Below you will find 7 crystals of space group P31m, together with their minimum direct gap, lattice parameter c and volume per atom. These numbers were calculated using SIESTA 5.4.2 and PBEsol+D3.

```
crystal,minimum direct gap (eV),c (Å),volume per atom (Å³)
Cd5HgSeS5,0.953,6.69,24.849
Al5InN6,3.200,5.11,11.144
Zn6Te3SeS2,0.425,6.68,23.920
Al5InSb6,0.936,7.22,29.974
Al5InP6,2.131,6.43,21.205
ZnCd5SeS5,1.286,6.65,23.829
Al5InAs6,1.587,6.67,23.735
```

Broadly speaking, where the minimum direct gap is larger, the volume per atom is smaller. Compared with Zn6Te3SeS2, Cd5HgSeS5 has the larger minimum direct gap (0.953 eV against 0.425 eV), yet its volume per atom of 24.849 Å³ is larger than the 23.920 Å³ of Zn6Te3SeS2. Averaged over the 4 crystals that contain indium, the minimum direct gap is 1.964 eV, compared with 0.888 eV for the remaining crystals.

Bear in mind that these calculations cannot show whether every one of these crystals can be made. Some of them exist only on paper.